### Crystals that contain tin compared by minimum direct gap and effective hole mass

The table below lists the minimum direct gap and effective hole mass of 16 crystals that contain tin, calculated with SCAN in VASP. All structures were first relaxed with PBEsol, and the properties were then calculated on those geometries.

| crystal | structure | minimum direct gap (eV) | hole mass (mₑ) |
|---|---|---|---|
| InCuSn2P4 | I-4 | 0.47 | 0.106 |
| Si6Ge7Sn | R3 | 1.58 | 0.143 |
| Si5GeSn2 | Cmm2 | 0.39 | 0.158 |
| ZrTiSn2O6 | P4/mmm | 1.51 | 0.372 |
| HfTiSnPbO6 | F-43m | 2.45 | 0.429 |
| Si5SnC6 | P3m1 | 2.72 | 0.596 |
| HfSnPb2O6 | P4mm | 3.00 | 0.679 |
| TiSn2Pb3O9 | Pm | 2.58 | 0.838 |
| HfSnPb2O6 | R3m | 3.37 | 0.853 |
| SiSnSe4 | C2 | 1.27 | 1.036 |
| Sr3ZrSn2O9 | Cmmm | 3.70 | 1.160 |
| SiGe2SnO8 | Imm2 | 2.34 | 1.345 |
| NaTiSnBiO6 | R3 | 2.80 | 1.542 |
| HfSn3O8 | P2 | 2.91 | 2.422 |
| GeSnO4 | P6_3 | 3.09 | 3.211 |
| BaGe3SnO9 | P-6c2 | 3.63 | 4.445 |

There is a broad tendency for the effective hole mass to follow the minimum direct gap, so that a larger minimum direct gap mostly comes with a larger effective hole mass. Among the crystals that break the pattern are HfSnPb2O6 (P4mm) and SiGe2SnO8, where a larger minimum direct gap for HfSnPb2O6 (P4mm) (3.00 eV against 2.34 eV) goes with a smaller effective hole mass (0.679 mₑ against 1.345 mₑ). No crystal here exceeds Sr3ZrSn2O9 in minimum direct gap, and none falls below Si5GeSn2, whose value of 0.39 eV compares with 3.70 eV for Sr3ZrSn2O9. Taking only the 11 crystals that contain oxygen, the minimum direct gap averages 2.85 eV, whereas the others average 1.29 eV.